This table holds shear modulus and longitudinal speed of sound for 9 crystals of space group Cmcm that contain oxygen. The values come from SevenNet-0 calculations in SevenNet 0.13.0.

```json
[
  {"crystal": "MgWO4", "shear modulus (GPa)": 33, "longitudinal speed of sound (km/s)": 4.1},
  {"crystal": "BaSO4", "shear modulus (GPa)": 15, "longitudinal speed of sound (km/s)": 4.2},
  {"crystal": "MgMoO4", "shear modulus (GPa)": 33, "longitudinal speed of sound (km/s)": 5.1},
  {"crystal": "MgHf2O5", "shear modulus (GPa)": 59, "longitudinal speed of sound (km/s)": 5.6},
  {"crystal": "CaRuO3", "shear modulus (GPa)": 54, "longitudinal speed of sound (km/s)": 6.3},
  {"crystal": "MgZr2O5", "shear modulus (GPa)": 55, "longitudinal speed of sound (km/s)": 7.0},
  {"crystal": "Sc2SnO5", "shear modulus (GPa)": 56, "longitudinal speed of sound (km/s)": 7.2},
  {"crystal": "Al2SnO5", "shear modulus (GPa)": 73, "longitudinal speed of sound (km/s)": 7.4},
  {"crystal": "Ti2AlO5", "shear modulus (GPa)": 59, "longitudinal speed of sound (km/s)": 8.2}
]
```

The shear modulus tends to be higher where the longitudinal speed of sound is higher. Compare MgZr2O5 and MgHf2O5: the longitudinal speed of sound is 7.0 km/s against 5.6 km/s, the shear modulus 55 GPa against 59 GPa, so MgZr2O5 combines a higher longitudinal speed of sound with a shear modulus that is lower. The shear modulus ranges from 15 GPa for BaSO4 to 73 GPa for Al2SnO5.